Calculated density of states near the Fermi level and formation energy of crystals that contain carbon

Calculations with PBEsol in SIESTA gave the density of states near the Fermi level and formation energy shown here. The set covers 11 crystals that contain carbon. The mean atomic mass is not a calculated result. It follows from the formula.

```
crystal             DOS within 0.2 eV of the Fermi level (states/eV per atom)  formation energy (eV/atom)  mean atomic mass (u)
Ta2NbVC4 (P4/mmm)                                                        0.44                     -0.6351                 69.22
Cu6SeC (P-6m2)                                                           0.19                      0.5987                 59.03
ZnCo6GeC2 (P4/mmm)                                                       0.63                     -0.0747                 51.56
Hf2TiC2N (P3m1)                                                          0.21                     -1.4166                 73.81
MoC (WC type)                                                            0.21                     -0.2623                 53.98
Nb4CrC2N3 (P-6m2)                                                        0.37                     -0.9939                 48.97
NbWCN (I-4m2)                                                            0.50                     -0.5180                 75.69
Nb2Cr2CN (P4mm)                                                          0.42                     -0.7210                 52.64
NbMoSiC (P-6m2)                                                          0.46                     -0.4508                 57.24
Ta3NbWC5 (Imm2)                                                          0.37                     -0.5429                 87.97
Al2Os6C (P4/mmm)                                                         0.97                      0.2782                134.15
```

The density of states near the Fermi level is highest for Al2Os6C and lowest for Cu6SeC. The two values are 0.97 states/eV per atom and 0.19 states/eV per atom. The formation energy gives no useful guide to the density of states near the Fermi level for these crystals.